**Crystals of two elements: refractive index at 589 nm with excitons and energy of the first bright exciton**

We compute the refractive index at 589 nm with excitons and energy of the first bright exciton of 9 crystals of two elements with HSE06+BSE, using VASP, and collect the results in the table. Before these calculations, we relax the crystal structures with r2SCAN.

```
crystal,"refractive index at 589 nm, with excitons",first bright exciton (eV)
BaF2 (P-62m),1.663,7.265
BeO (P4_2/mnm),1.741,8.560
Li2O (antifluorite),1.811,6.205
BeO (rock salt),1.947,9.754
HfO2 (I4_1/amd),2.074,5.748
Rb2O (antifluorite),2.161,2.731
SeO2 (P2_12_12_1),2.192,3.773
Ta2O5 (C2/c),2.408,4.411
TiO2 (I4_1/amd),2.584,3.599
```

Of all entries, TiO2 has the highest refractive index at 589 nm with excitons, at 2.584, and BaF2 has the lowest, at 1.663. Where the energy of the first bright exciton is higher, the refractive index at 589 nm with excitons is usually lower. BeO (rock salt) and BaF2 run against this tendency: BeO (rock salt) has the higher energy of the first bright exciton of the two (9.754 eV against 7.265 eV), yet its refractive index at 589 nm with excitons, 1.947, is higher than that of BaF2, 1.663. A similar exception appears for Ta2O5 and Rb2O: the energy of the first bright exciton of Ta2O5 is higher than that of Rb2O (4.411 eV against 2.731 eV), but the refractive index at 589 nm with excitons of Ta2O5 is higher (2.408 against 2.161).